This brief covers 8 crystals of space group R3 that contain germanium. For each, it gives density and band gap. The values come from AM05 calculations run in SIESTA 5.4.2.

```
crystal,density (g/cm³),band gap (eV)
Ni4Si3Ge,7.07,0.00
TiNi8Si6Ge,6.80,0.00
Cd2GeSnO6,7.29,0.56
Zn2GeSnO6,6.54,1.19
Mg2GeSnO6,5.23,2.21
Mg2SiGeO6,4.35,3.17
Mg2HfGeO6,6.15,3.91
Mg2ZrGeO6,4.76,3.98
```

The band gap and the density tend to move in opposite directions. Crystals with a larger band gap mostly have a lower density. Not every pair fits. For Cd2GeSnO6, the band gap is 0.56 eV, larger than the 0.00 eV of TiNi8Si6Ge. Its density of 7.29 g/cm³ is higher than the 6.80 g/cm³ of TiNi8Si6Ge. Split the table by whether the crystals contain magnesium. The 4 that do average 3.32 eV in band gap. The rest average 0.44 eV.